For 10 films that contain silicon I computed the surface energy relative to the bulk and H2, band gap and ionisation energy with PBEsol in Quantum ESPRESSO. The table gives the results.

| crystal | crystal structure | film | surface energy against bulk and H2 (J/m²) | band gap (eV) | ionisation energy (eV) |
|---|---|---|---|---|---|
| SiC(10-10) | wurtzite | 8.0 Å, H-capped | −0.015 | 2.8 | 4.980 |
| Si2GeSn(11-20) | R3m | 8.1 Å, H-capped | 0.126 | 1.0 | 4.564 |
| Si5Ge(100) | I-4m2 | 5.8 Å, H-capped | 0.178 | 1.4 | 4.779 |
| Si3Ge(100) | Fmm2 | 9.7 Å, H-capped | 0.215 | 0.9 | 4.623 |
| SiGe2Sn(11-20) | R3m | 6.2 Å, H-capped | 0.227 | 1.3 | 4.669 |
| Si2Ge3Sn(010) | Imm2 | 6.1 Å, H-capped | 0.227 | 0.9 | 4.241 |
| SiGe7(110) | C2/m | 13.0 Å, H-capped | 0.261 | 0.5 | 4.404 |
| Si3GeSn2(100) | I-4m2 | 6.2 Å, H-capped | 0.268 | 1.0 | 4.595 |
| SiSn(110) | zinc blende | 8.5 Å, H-capped | 0.293 | 1.2 | 4.556 |
| SiSn3(11-20) | P3m1 | 6.6 Å, H-capped | 0.319 | 1.6 | 4.986 |

SiSn3(11-20) has the highest ionisation energy in the table (4.986 eV), and Si2Ge3Sn(010) has the lowest ionisation energy (4.241 eV). Broadly, the ionisation energy rises with the band gap across the table, though not in every case. One exception is SiSn(110): its band gap is larger than that of Si3Ge(100) (1.2 eV against 0.9 eV), yet its ionisation energy is lower (4.556 eV against 4.623 eV).